The table below lists 17 crystals of space group Amm2. For each crystal it gives the minimum direct gap, formation energy, volume per atom and effective hole mass. All values were calculated with r2SCAN in VASP 6.6.1.

| crystal | minimum direct gap (eV) | formation energy (eV/atom) | volume per atom (Å³) | hole mass (mₑ) |
|---|---|---|---|---|
| In8As5P3 | 0.40 | -0.3809 | 27.4 | 0.1 |
| AlGa2InP4 | 1.73 | -0.5175 | 21.6 | 0.3 |
| Zn2Cd2TeSeS2 | 1.09 | -0.7304 | 25.4 | 0.3 |
| Zn3CdSeS3 | 1.60 | -0.8627 | 21.7 | 0.4 |
| AlGaB2N4 | 3.71 | -0.9155 | 8.2 | 0.6 |
| GeSnO3 | 3.24 | -1.4072 | 13.3 | 1.5 |
| Zn3CdO4 | 0.73 | -1.4828 | 13.5 | 0.4 |
| TaPb2BiO6 | 2.24 | -1.8604 | 16.9 | 0.6 |
| ZrSiGe2O6 | 3.46 | -2.3214 | 12.7 | 0.9 |
| Zr2SnPb3O9 | 3.38 | -2.3841 | 14.4 | 0.8 |
| Ta2NbTl3B2O12 | 2.60 | -2.5069 | 13.5 | 1.1 |
| ScNbPb2O6 | 3.17 | -2.5606 | 14.0 | 0.6 |
| Sr2HfPbO6 | 1.76 | -2.7776 | 14.5 | 0.8 |
| Hf2SnPbO6 | 2.83 | -2.8048 | 14.2 | 0.6 |
| ZrHfSi2O8 | 3.84 | -2.9016 | 11.1 | 1.5 |
| KYZr2O6 | 4.63 | -3.4617 | 14.1 | 1.7 |
| Sr3ZrHfTiO9 | 3.35 | -3.5971 | 13.4 | 1.4 |

The minimum direct gap and the effective hole mass tend to move together. Where the minimum direct gap is larger, the effective hole mass is usually larger too. A few crystals may not follow this. The trend has exceptions, and AlGaB2N4 and Ta2NbTl3B2O12 are one example. AlGaB2N4 has a larger minimum direct gap than Ta2NbTl3B2O12 (3.71 eV versus 2.60 eV). Still, the effective hole mass of AlGaB2N4 is smaller (0.6 mₑ versus 1.1 mₑ). Here is one more case that does not follow the tendency. It concerns ZrSiGe2O6 and GeSnO3. ZrSiGe2O6 has a larger minimum direct gap than GeSnO3 (3.46 eV and 3.24 eV). But ZrSiGe2O6 has a smaller effective hole mass (0.9 mₑ and 1.5 mₑ). Now split the table into two groups. 3 crystals contain cadmium. Their mean minimum direct gap is 1.14 eV. The remaining crystals have a mean minimum direct gap of 2.88 eV. Let us start with the minimum direct gap. KYZr2O6 has the largest minimum direct gap in the table, at 4.63 eV. In8As5P3 has the smallest, at 0.40 eV.